Calculations with rSCAN in Quantum ESPRESSO provided the band gaps of 10 crystals that contain calcium, which are presented in the following table. Structural relaxation was carried out beforehand with a different method, r2SCAN. It should be added that the mean atomic mass follows from the formula alone and is not an outcome of the calculations.

```
crystal      structure  band gap (eV)  mean atomic mass (u)
CaZrO3          I4/mcm            4.3                  35.9
Ba2CaWO6          I4/m            3.0                  59.5
BaCa3Zr4O12      P-42m            4.3                  40.7
CaTiO3             R3m            2.9                  27.2
CaSi2           P4_332            0.0                  32.1
Ca2ScNbO6       P4/mmm            1.7                  31.4
CaH2            rutile            3.3                  14.0
CaTiO3            P4mm            2.7                  27.2
CaCN2         P6_3/mmc            3.9                  20.0
CaH2              Pnma            3.5                  14.0
```

Within this set, the band gap offers no reliable guide to the mean atomic mass.